**Point defects in crystals that contain palladium compared by maximum shift of a host atom and density of states near the Fermi level**

The following table gives calculated maximum shift of a host atom and density of states near the Fermi level for 10 point defects in crystals that contain palladium. The calculations used PBE and were carried out in the unnamed plane-wave code.

| crystal | crystal structure | defect | max. shift of a host atom (Å) | DOS within 0.4 eV of the Fermi level (states/eV per atom) |
|---|---|---|---|---|
| FePd | R-3m | Fe vacancy, cell of 31 atoms | 0.059 | 1.0 |
| TiCoPd3Si10 | R3m | Pd-on-Si antisite (site 9 of 10), cell of 45 atoms | 0.259 | 0.4 |
| Ba2Hg3Pd7O14 | C2/m | Hg interstitial, cell of 27 atoms | 0.192 | 0.3 |
| PdPtSiGe | Pmc2_1 | Pd vacancy, cell of 31 atoms | 0.283 | 0.3 |
| Ni3PdSi4 | P2_1/m | O interstitial, cell of 33 atoms | 0.589 | 0.3 |
| Hf2Pd | antifluorite | O interstitial, cell of 25 atoms | 0.140 | 1.2 |
| MnZnPd4 | P2_1/m | Zn-on-Pd antisite (next to 1 Mn, 8 Pd and 4 Zn), cell of 24 atoms | 0.156 | 0.4 |
| CoPdO2 | R-3m | O vacancy, cell of 27 atoms | 0.201 | 0.4 |
| Pd2Pt2Si3Ge | Pm | Si interstitial, cell of 33 atoms | 1.681 | 0.3 |
| NiPdSi2 | P2_1/m | Si vacancy (8-fold site), cell of 31 atoms | 0.156 | 0.3 |

Sorting by maximum shift of a host atom and by density of states near the Fermi level gives broadly opposite orders, since crystals with a larger maximum shift of a host atom tend to have a lower density of states near the Fermi level. A counterexample: the Pd-on-Si antisite in TiCoPd3Si10 (maximum shift of a host atom 0.259 Å, density of states near the Fermi level 0.4 states/eV per atom) and the Si vacancy in NiPdSi2 (maximum shift of a host atom 0.156 Å, density of states near the Fermi level 0.3 states/eV per atom). The maximum shift of a host atom of the Pd-on-Si antisite in TiCoPd3Si10 is larger, yet its density of states near the Fermi level is higher.